### Calculated volume per atom and Poisson's ratio of crystals of two elements

Unnamed-code calculations with HISS supplied the volume per atom and Poisson's ratio of the 11 crystals of two elements tabulated below.

```
crystal               volume per atom (Å³)  Poisson's ratio
Y2C (R-3m)                           23.05             0.25
Cd2Si (antifluorite)                 21.95             0.31
In2Pd (antifluorite)                 21.63             0.36
Lu2C (R-3m)                          20.89             0.23
NbAu3 (P4/mmm)                       17.35             0.37
TaPd (R-3m)                          16.29             0.39
TaPd (P4/nmm)                        16.24             0.32
ScCo (CsCl type)                     14.77             0.20
Pt3Re (I4/mmm)                       14.60             0.30
NiMo3 (Pm-3n)                        13.98             0.32
Al2Ru (Fddd)                         13.45             0.23
```

In this set the Poisson's ratio is highest for TaPd (R-3m) (0.39) and lowest for ScCo (0.20). In this set, the volume per atom does not follow the Poisson's ratio in any recognizable way. Averaged over the 3 crystals that contain palladium, the Poisson's ratio is 0.36, against 0.28 for the rest.